# Selenium-doped crystals that contain tellurium and their calculated gap between filled and empty levels and distance to the site's neighbours

Here we collect 7 selenium-doped crystals that contain tellurium together with their gap between filled and empty levels and distance to the site's neighbours. Every value was calculated with PBE, using GPAW.

| crystal | crystal structure | defect | gap between filled and empty levels (eV) | mean distance to neighbours (Å) |
|---|---|---|---|---|
| GaTe | – | Se-doped, sheet, cell of 36 atoms | 1.463 | 2.5385 |
| MoTeS | – | Se-doped, sheet, cell of 36 atoms | 1.051 | 2.5700 |
| BiSb3Te3S3 | – | Se-doped, sheet, cell of 20 atoms | 0.816 | 3.0327 |
| ZnCd3Te4 | P-43m | Se-doped, cell of 32 atoms | 0.663 | 2.6678 |
| CdTe | zinc blende | Se-doped, cell of 32 atoms | 0.585 | 2.7138 |
| Zn2TeS | R3m | Se-doped, cell of 28 atoms | 0.346 | 2.5357 |
| Li2MoSiTe6 | Cm | Se-doped, cell of 30 atoms | 0.225 | 2.5481 |

Knowing the distance to the site's neighbours of a crystal in this table tells us little about its gap between filled and empty levels. The distance to the site's neighbours hardly differs between Se-doped GaTe (2.5385 Å) and Se-doped Zn2TeS (2.5357 Å). Their gaps between filled and empty levels, however, are quite different, 1.463 eV against 0.346 eV. Of all the crystals in the table, Se-doped GaTe has the largest gap between filled and empty levels, 1.463 eV, and Se-doped Li2MoSiTe6 the smallest, 0.225 eV.